Maximum atomic spin moments in a set of crystals that contain cobalt

For 12 crystals that contain cobalt, I calculated maximum atomic spin moments with WC in FLEUR MaX-R8.1, and the table collects them. Before these runs, all structures were relaxed with LDA. Unlike the other columns, the mean atomic mass follows from the formula alone.

```
crystal,structure,max. spin moment of an atom (μB),mean atomic mass (u)
V4Co7Ge6,Im-3m,0.829,62
Al2Co2Ni,P3m1,1.145,46
Fe2CoNiB2,Fmm2,1.436,42
Zn2Co4AgAu,P2/m,1.498,84
ZnCo2Au,C2/m,1.509,95
Co4CuAg3,P-6m2,1.695,78
CoAg,WC type,1.738,83
Co3Ni3Pt2,P4mm,1.749,93
CoRh,Cmmm,1.879,81
Fe7Co,Im-3m,2.267,56
Fe3Co,R-3m,2.300,57
Fe2Co9Pt,P4/mmm,2.397,70
```

No clear trend links maximum atomic spin moment to mean atomic mass in this set. The 4 crystals that contain iron have a mean maximum atomic spin moment of 2.100 μB, the others one of 1.505 μB. Of all entries, Fe2Co9Pt shows the largest maximum atomic spin moment, 2.397 μB, and V4Co7Ge6 the smallest, 0.829 μB.